Table of maximum gap near the Fermi level, change in volume per atom and maximum atomic spin moment for point defects in crystals that contain niobium

Calculated values of maximum gap near the Fermi level, change in volume per atom and maximum atomic spin moment for 12 point defects in crystals that contain niobium follow. Method: PBEsol. Program: VASP.

```
crystal    crystal structure                      defect  max. gap near the Fermi level (eV)  change in volume (%)  max. spin moment of an atom (μB)
Li2NbBiO6                R-3  Hf-doped, cell of 40 atoms                                1.41                  1.08                              0.06
Li2TaNbO6                 R3  Ni-doped, cell of 40 atoms                                1.11                  0.10                              1.07
NbCu3S4                P-43m  Co-doped, cell of 32 atoms                                0.82                 -0.64                              1.53
LiNbF6                   R-3                     16.7% O                                3.26                 -0.38                              0.72
LiNbCl6                  R-3   W-doped, cell of 32 atoms                                1.82                 -0.92                              0.64
Na2TaNbO6                 R3  Hf-doped, cell of 40 atoms                                4.19                  0.85                              0.10
LaNbO4                  C2/c   N-doped, cell of 24 atoms                                2.46                  0.67                              0.48
Y2TaNbO8                  P2                     6.25% N                                2.56                  0.47                              0.45
Ba4Nb2O9              P6_3/m  Hf-doped, cell of 30 atoms                                3.68                  1.07                              0.12
LiNbO3                   R3c  Cr-doped, cell of 40 atoms                                1.77                 -1.46                              0.95
LaYNb2O8                  C2                     12.5% P                                0.83                 12.16                              0.27
NbPO5                 P4/nmm  Zr-doped, cell of 28 atoms                                2.96                  1.84                              0.28
```

As a rule, the change in volume per atom is smaller where the maximum atomic spin moment is larger. The tendency fails for Ni-doped Li2TaNbO6 compared with W-doped LiNbCl6: maximum atomic spin moment 1.07 μB against 0.64 μB, yet change in volume per atom 0.10 % against -0.92 %, so its change in volume per atom is larger despite its larger maximum atomic spin moment. The maximum atomic spin moment averages 0.42 μB among the 9 crystals that contain oxygen and 0.96 μB among the others. Co-doped NbCu3S4 has the largest maximum atomic spin moment in the table (1.53 μB), Hf-doped Li2NbBiO6 the smallest maximum atomic spin moment (0.06 μB).